Electron mean free path at 300 K, c-axis product of resistivity and mean free path and c-axis Drude plasma energy calculated for crystals that contain molybdenum

For 8 crystals that contain molybdenum, the electron mean free path at 300 K, c-axis product of resistivity and mean free path and c-axis Drude plasma energy were calculated with r2SCAN using the unnamed plane-wave code and are given below.

```json
[
  {"crystal": "WMo2", "structure": "P-3m1", "electron mean free path at 300 K (nm)": 14.47, "c-axis product of resistivity and mean free path (×10⁻¹⁶ Ω m²)": 7.1, "c-axis Drude plasma energy (eV)": 8.1},
  {"crystal": "Al5Mo", "structure": "R32", "electron mean free path at 300 K (nm)": 11.25, "c-axis product of resistivity and mean free path (×10⁻¹⁶ Ω m²)": 17.1, "c-axis Drude plasma energy (eV)": 4.5},
  {"crystal": "HfMoSi4", "structure": "P4/mmm", "electron mean free path at 300 K (nm)": 10.06, "c-axis product of resistivity and mean free path (×10⁻¹⁶ Ω m²)": 29.8, "c-axis Drude plasma energy (eV)": 3.4},
  {"crystal": "TiAlWMo", "structure": "P4mm", "electron mean free path at 300 K (nm)": 7.64, "c-axis product of resistivity and mean free path (×10⁻¹⁶ Ω m²)": 39.0, "c-axis Drude plasma energy (eV)": 2.0},
  {"crystal": "VMoN2", "structure": "P-6m2", "electron mean free path at 300 K (nm)": 7.37, "c-axis product of resistivity and mean free path (×10⁻¹⁶ Ω m²)": 90.2, "c-axis Drude plasma energy (eV)": 1.2},
  {"crystal": "TaNbMo", "structure": "I4mm", "electron mean free path at 300 K (nm)": 6.91, "c-axis product of resistivity and mean free path (×10⁻¹⁶ Ω m²)": 10.4, "c-axis Drude plasma energy (eV)": 5.6},
  {"crystal": "MoN", "structure": "WC type", "electron mean free path at 300 K (nm)": 2.59, "c-axis product of resistivity and mean free path (×10⁻¹⁶ Ω m²)": 4.6, "c-axis Drude plasma energy (eV)": 8.6},
  {"crystal": "VMoSiC", "structure": "P3m1", "electron mean free path at 300 K (nm)": 1.76, "c-axis product of resistivity and mean free path (×10⁻¹⁶ Ω m²)": 14.0, "c-axis Drude plasma energy (eV)": 3.5}
]
```

In this set, VMoSiC has the shortest electron mean free path at 300 K, 1.76 nm, and WMo2 the longest, 14.47 nm. A plot of the electron mean free path at 300 K against the c-axis product of resistivity and mean free path would show no clear trend for this set.